## A survey of crystals of space group C2 by calculated minimum optical phonon frequency and Young's modulus

For 12 crystals of space group C2, the minimum optical phonon frequency and Young's modulus listed here were calculated with PET-MAD-S 1.6+D3(BJ), using UPET.

| crystal | min. optical phonon at Γ (cm⁻¹) | Young's modulus (GPa) |
|---|---|---|
| Ga3In2P5 | 89.70 | 106.7 |
| Si3Ge3N8 | 182.87 | 338.3 |
| In2Cu2SeS3 | 58.52 | 61.5 |
| BiSbBr6 | 33.56 | 17.9 |
| Sc2In2Sb3F3 | 39.04 | 27.2 |
| Al4N3F3 | 158.46 | 229.1 |
| Al2Cu2SeS3 | 63.80 | 84.7 |
| Ga2Cu2SeS3 | 64.23 | 84.1 |
| Li2Al2TeSe3 | 69.55 | 49.0 |
| Pt2SnSe4S2 | 72.97 | 57.0 |
| Ga3In2N5 | 140.11 | 214.3 |
| V2AuSbO7 | 71.05 | 57.9 |

In general, a higher Young's modulus goes together with a higher minimum optical phonon frequency, though not in every case. For Al2Cu2SeS3, the Young's modulus of 84.7 GPa exceeds the 57.0 GPa of Pt2SnSe4S2, yet its minimum optical phonon frequency is lower, 63.80 cm⁻¹ against 72.97 cm⁻¹, contrary to the trend. Calculations of this kind do not show whether all of these crystals can be made, and some of them exist only on paper.